## Calculated longitudinal speed of sound and volume per atom of crystals of the CsCl type

The entries in the table are the longitudinal speed of sound and volume per atom of 18 crystals of the CsCl type, computed with PET-MAD-S 1.6 in UPET 0.3.1.

| crystal | longitudinal speed of sound (km/s) | volume per atom (Å³) |
|---|---|---|
| AlCo | 7.44 | 11.219 |
| LiSc | 6.47 | 21.214 |
| OsSi | 5.56 | 12.588 |
| NbMo | 4.99 | 16.853 |
| ZrRu | 4.94 | 17.490 |
| TaMo | 4.56 | 16.788 |
| HfRu | 4.42 | 16.989 |
| NbW | 4.21 | 17.035 |
| CaCd | 3.67 | 27.680 |
| LaMg | 3.58 | 31.576 |
| TaNb | 3.53 | 18.203 |
| LiLu | 3.46 | 22.446 |
| MgAu | 3.32 | 17.621 |
| YHg | 3.17 | 25.652 |
| LuAu | 3.06 | 21.314 |
| KBr | 2.83 | 31.638 |
| LiHg | 2.35 | 17.916 |
| TlI | 2.03 | 38.569 |

Of the crystals listed, TlI has the largest volume per atom, 38.569 Å³, and AlCo the smallest, 11.219 Å³. On the whole, the longitudinal speed of sound is lower where the volume per atom is larger.

LaMg and LiHg show that the rule can fail. The volume per atom is larger for LaMg (31.576 Å³) than for LiHg (17.916 Å³), whereas the longitudinal speed of sound is higher for LaMg (3.58 km/s) than for LiHg (2.35 km/s). Another case of this kind is LiSc compared with HfRu. Although the volume per atom of LiSc (21.214 Å³) is larger than that of HfRu (16.989 Å³), the longitudinal speed of sound of LiSc (6.47 km/s) is higher than that of HfRu (4.42 km/s).